### The change in volume per atom, substitution energy and distance to the site's neighbours of calcium-doped crystals from calculation

The 7 calcium-doped crystals in the table were treated with PBEsol in the unnamed plane-wave code, and their change in volume per atom, substitution energy and distance to the site's neighbours are given as calculated.

```
crystal  crystal structure                                                               defect  change in volume (%)  substitution energy (eV)  mean distance to neighbours (Å)
ScNi2          cubic Laves                                           Ca-doped, cell of 24 atoms                  1.38                     1.258                           2.9091
SrCl2             fluorite                                           Ca-doped, cell of 48 atoms                 -0.71                     0.467                           2.9138
MgO2                  Pa-3                                           Ca-doped, cell of 48 atoms                  2.14                    -0.323                           2.2744
SrPt2Si             P6_222                                           Ca-doped, cell of 36 atoms                 -0.45                    -0.050                           3.4799
Y4ScAs5               I4/m                                           Ca-doped, cell of 40 atoms                  1.20                     0.672                           2.9160
InCuSe2              I-42d                                           Ca-doped, cell of 32 atoms                  4.18                    -1.774                           2.7756
KMgP                  Cmme  Ca-doped, −4.5% biaxial strain in the (110) plane, cell of 24 atoms                 -0.61                     0.564                           3.4204
```

- The distance to the site's neighbours ranges from 2.2744 Å for Ca-doped MgO2 to 3.4799 Å for Ca-doped SrPt2Si.
- The distance to the site's neighbours broadly decreases as the change in volume per atom increases across the table.
- Compared with Ca-doped SrCl2, Ca-doped SrPt2Si has a larger change in volume per atom (-0.45 % against -0.71 %) but a larger distance to the site's neighbours (3.4799 Å against 2.9138 Å), contrary to the trend.